## Shear modulus, mean nearest-neighbour distance, formation energy and Poisson's ratio of crystals that contain hafnium

The table lists shear modulus, mean nearest-neighbour distance, formation energy and Poisson's ratio for 12 crystals that contain hafnium. All values were calculated with SevenNet-0 in SevenNet.

```
crystal             shear modulus (GPa)  mean nearest-neighbour distance (Å)  formation energy (eV/atom)  Poisson's ratio
Hf2TiSnC2O2 (Pm)                     34                               2.1223                     -1.4277             0.35
HfV3CN3 (P4mm)                       35                               2.0154                     -1.0421             0.43
YHfNi4 (F-43m)                       37                               2.6154                     -0.4151             0.39
Hf2TeN2 (P-3m1)                      50                               2.3338                     -1.4658             0.35
Hf2SiC (Imm2)                        62                               2.2429                     -0.4290             0.32
HfSi5N8 (Pm)                         63                               1.7612                     -1.1135             0.36
HfSnO4 (Cmmm)                        85                               2.0923                     -2.6302             0.30
SrCaHf2O6 (P4/mmm)                   90                               2.2266                     -3.3413             0.27
HfTi2Nb2N5 (R3m)                     93                               2.1739                     -1.4539             0.35
HfN (WC type)                       106                               2.2974                     -1.4922             0.31
HfTi2N3 (Immm)                      117                               2.1614                     -1.8003             0.32
HfTaNbN3 (Amm2)                     138                               2.2545                     -1.1705             0.30
```

At the top for Poisson's ratio stands HfV3CN3, with 0.43. At the bottom stands SrCaHf2O6, with 0.27. Where the Poisson's ratio is higher, the formation energy is mostly higher too. Hf2TeN2 breaks the tendency. With 0.35, its Poisson's ratio is higher than the 0.30 of HfTaNbN3. Its formation energy of -1.4658 eV/atom is lower than the -1.1705 eV/atom of HfTaNbN3. Averaged over the 3 crystals that contain oxygen, the Poisson's ratio is 0.31. Over all other crystals it is 0.35.